Calculated minimum direct gaps of crystals of space group R3

The table below lists the minimum direct gaps of 15 crystals of space group R3, which I calculated with PBEsol0 in VASP 6.6.1. All calculations used structures that had previously been relaxed with PBE. Unlike the other columns, the mean atomic mass was not calculated but obtained from the formula.

| crystal | mean atomic mass (u) | minimum direct gap (eV) |
|---|---|---|
| LaSc2AlO6 | 35 | 6.593 |
| Li2HfWO6 | 47 | 5.084 |
| Mg2ZrSiO6 | 26 | 7.077 |
| LaAl2BiO6 | 50 | 5.151 |
| Li2WSnO6 | 41 | 4.885 |
| Sc2AlBiO6 | 42 | 4.364 |
| Li2TaNbS6 | 48 | 2.158 |
| Li2ZrWO6 | 38 | 5.171 |
| Li2TaNbSe6 | 76 | 1.445 |
| Mg2SiGeO6 | 25 | 7.044 |
| Mg2SiSnO6 | 29 | 5.822 |
| Si5SnC6 | 28 | 4.201 |
| ScAl2BiO6 | 40 | 4.874 |
| Mg2TiSiO6 | 22 | 5.894 |
| Li2TiWO6 | 34 | 5.008 |

Looking at the mean atomic masses and minimum direct gaps together, a higher mean atomic mass is mostly accompanied by a smaller minimum direct gap. The tendency does not hold for LaAl2BiO6 and Si5SnC6. The mean atomic mass of LaAl2BiO6 is higher (50 u, against 28 u for Si5SnC6). Its minimum direct gap is larger (5.151 eV, against 4.201 eV). Likewise, Li2HfWO6 does not follow the trend when compared with ScAl2BiO6. With a mean atomic mass of 47 u, Li2HfWO6 exceeds the 40 u of ScAl2BiO6, while its minimum direct gap (5.084 eV) is larger than the 4.874 eV found for ScAl2BiO6. Along Li2TiWO6 5.008 eV, Li2ZrWO6 5.171 eV, Li2HfWO6 5.084 eV, where only one element changes down a group, the minimum direct gap is not monotonic.